Computed shear modulus, elastic constant C33 and minimum direct gap of selected crystals that contain oxygen

Using VASP with AM05, the shear modulus, elastic constant C33 and minimum direct gap of 8 crystals that contain oxygen were calculated, and they are listed in the following table.

```
crystal	structure	shear modulus (GPa)	C33 (GPa)	minimum direct gap (eV)
Sr2SiO4	I4/mmm	83	237.5	4.6
Sr2TiPbO6	P4/mmm	81	296.3	0.9
Mg2ZrTiO6	P4/mmm	78	341.1	1.2
SrMgO2	P4/mmm	73	217.0	1.9
HfGeO4	I-4m2	61	263.4	3.3
ScGaCu2O4	P-3m1	50	432.7	1.6
GaInCu2O4	P-3m1	44	405.7	1.0
SiO2	P3_221	42	85.0	6.1
```

In this table, the minimum direct gap and the shear modulus show no clear relation. The highest shear modulus belongs to Sr2SiO4, at 83 GPa, while SiO2 has the lowest, at 42 GPa.